**Elastic constant C11, density of states near the Fermi level and band gap of crystals that contain phosphorus**

Calculated values of elastic constant C11, density of states near the Fermi level and band gap for 14 crystals that contain phosphorus are collected in the table. The calculations used PBE in the unnamed plane-wave code.

```
crystal	structure	C11 (GPa)	DOS within 0.2 eV of the Fermi level (states/eV per atom)	band gap (eV)
MgCuP	P-62m	170.80	0.0	0.0
CaMgHf2P4	P4/mmm	216.21	0.2	0.0
NbP	WC type	262.08	0.3	0.0
HfTiSbP	P6_3mc	178.71	0.3	0.0
NiPb3P4	I-42m	70.16	0.3	0.0
Al2AsP	R-3m	152.72	0.3	0.0
SnP	rock salt	156.14	0.3	0.0
Mg2PbP2	P-4m2	83.48	0.4	0.0
Nb4PC2S	P-6m2	333.62	0.4	0.0
ZrNiP2	P4/nmm	257.30	0.4	0.0
Cd2PbP2	P-4m2	80.55	0.4	0.0
Li2MnCoP2	P-4m2	170.61	0.5	0.0
CoSnPF	P4/mmm	76.79	0.6	0.0
Mn4P	Pm-3m	182.93	0.8	0.0
```

Across the table, the elastic constant C11 and the density of states near the Fermi level vary without a clear connection. A mean elastic constant C11 of 78.06 GPa belongs to the 3 crystals that contain lead. For the remaining crystals it is 196.17 GPa.